Listed below are the density of states near the Fermi level, lattice parameter a and formation energy of 6 crystals of space group Imm2 that contain nitrogen. All values were obtained from calculations with r2SCAN+rVV10 in the unnamed code.

```
crystal,DOS within 0.2 eV of the Fermi level (states/eV per atom),a (Å),formation energy (eV/atom)
ZrHf2CN2,0.25,3.2364,-1.7662
ZrV2CN2,0.56,3.0363,-1.1698
ZrMo2CN2,0.39,3.1054,-0.7202
ZrHfTiN3,0.38,3.1513,-1.9779
ZrNb2CN2,0.31,3.1726,-1.3021
ScB3N4,0.08,2.6514,-0.6118
```

As a rule, the crystals with the higher formation energy are those with the smaller lattice parameter a. ZrHf2CN2 and ZrHfTiN3 run against this tendency. Although ZrHf2CN2 has the higher formation energy (-1.7662 eV/atom, compared with -1.9779 eV/atom for ZrHfTiN3), its lattice parameter a of 3.2364 Å is larger than the 3.1513 Å of ZrHfTiN3. The lattice parameter a ranges from 2.6514 Å for ScB3N4 to 3.2364 Å for ZrHf2CN2. No statement on whether all of these crystals can be made follows from calculations of this kind, and some of them exist only on paper.